The table below gives the defect formation energy and maximum shift of a host atom of 10 hydrogen interstitials. I calculated all values with PET-OMat-S in UPET.

```
crystal,crystal structure,defect,defect formation energy (eV),max. shift of a host atom (Å)
MgO,rock salt,"H interstitial, cell of 33 atoms",3.7,0.13
SiC,P6_3mc,"H interstitial, cell of 33 atoms",2.7,0.03
AlF3,ReO3 type,"H interstitial, cell of 33 atoms",2.5,0.01
MnB2,P6/mmm,"H interstitial, cell of 25 atoms",2.3,0.08
GaAl3N4,P-43m,"H interstitial, cell of 33 atoms",1.7,0.15
SiGe2C3,Cm,"H interstitial, cell of 37 atoms",1.6,0.09
GaN,wurtzite,"H interstitial, cell of 37 atoms",1.5,0.66
TiVCN,R3m,"H interstitial, cell of 29 atoms",1.4,0.20
K2PdC2,P-3m1,"H interstitial, cell of 31 atoms",0.6,0.22
Sr2Si,Pnma,"H interstitial, cell of 25 atoms",0.1,0.41
```

As a tendency, the defect formation energy and the maximum shift of a host atom run in opposite directions: the crystals whose defect formation energy is higher mostly have a maximum shift of a host atom that is smaller. Compared with the H interstitial in AlF3, the H interstitial in MgO has a higher defect formation energy, 3.7 eV against 2.5 eV. Its maximum shift of a host atom, however, is larger: 0.13 Å for the H interstitial in MgO and 0.01 Å for the H interstitial in AlF3. Another case I found runs against the trend as well. For the H interstitial in GaN the defect formation energy is 1.5 eV and for the H interstitial in K2PdC2 it is 0.6 eV, so the H interstitial in GaN has the higher defect formation energy. Even so, the maximum shift of a host atom of the H interstitial in GaN, 0.66 Å, is larger than that of the H interstitial in K2PdC2, 0.22 Å. Crystals that contain nitrogen, of which there are 3, average 0.34 Å in maximum shift of a host atom, while the others average 0.14 Å.

I treat the defects as neutral and give their energies for exchange of atoms with the pure elements.